# Films with (110) faces: calculated surface energy relative to the bulk and H2, band gap, electron affinity and ionisation energy

In the following table you will find 11 films with (110) faces together with their surface energy relative to the bulk and H2, band gap, electron affinity and ionisation energy. All of these numbers were calculated with PBE in VASP.

| crystal | crystal structure | film | surface energy against bulk and H2 (J/m²) | band gap (eV) | electron affinity (eV) | ionisation energy (eV) |
|---|---|---|---|---|---|---|
| C(110) | diamond | 12.6 Å, H-capped | -0.811 | 2.06 | 0.97 | 3.0 |
| SnC(110) | zinc blende | 9.0 Å, H-capped | -0.236 | 1.70 | 2.84 | 4.5 |
| SiC(110) | zinc blende | 12.4 Å, H-capped | -0.083 | 1.82 | 3.25 | 5.1 |
| Si(110) | Ia-3 | 7.1 Å, H-capped | 0.094 | 1.12 | 3.58 | 4.7 |
| Si2Sn(110) | Imma | 7.7 Å, H-capped | 0.145 | 1.52 | 3.42 | 4.9 |
| SiGe(110) | zinc blende | 21.8 Å, H-capped | 0.228 | 0.81 | 3.64 | 4.4 |
| SiSn(110) | zinc blende | 8.6 Å, H-capped | 0.284 | 1.15 | 3.47 | 4.6 |
| SiGe2Sn(110) | I-42d | 8.3 Å, H-capped | 0.325 | 1.01 | 3.58 | 4.6 |
| Ge5Sn(110) | C2/m | 7.9 Å, H-capped | 0.401 | 1.28 | 3.56 | 4.8 |
| GeSn(110) | zinc blende | 8.6 Å, H-capped | 0.430 | 0.53 | 4.02 | 4.6 |
| SiGeSn2(110) | C2/m | 18.3 Å, H-capped | 0.446 | 0.29 | 4.24 | 4.5 |

On the whole, the electron affinity is larger where the surface energy relative to the bulk and H2 is higher, though not in every case. The tendency does not hold for Ge5Sn(110) and SiGe(110). The surface energy relative to the bulk and H2 of Ge5Sn(110) is 0.401 J/m² and that of SiGe(110) is 0.228 J/m², but the electron affinity of Ge5Sn(110), 3.56 eV, is smaller than the 3.64 eV of SiGe(110). The same kind of exception occurs with SiSn(110) and Si(110). Although SiSn(110) has a higher surface energy relative to the bulk and H2 (0.284 J/m², versus 0.094 J/m² for Si(110)), its electron affinity is smaller, namely 3.47 eV versus 3.58 eV. Of all the crystals here, SiGeSn2(110) has the highest surface energy relative to the bulk and H2 (0.446 J/m²), while C(110) has the lowest (-0.811 J/m²).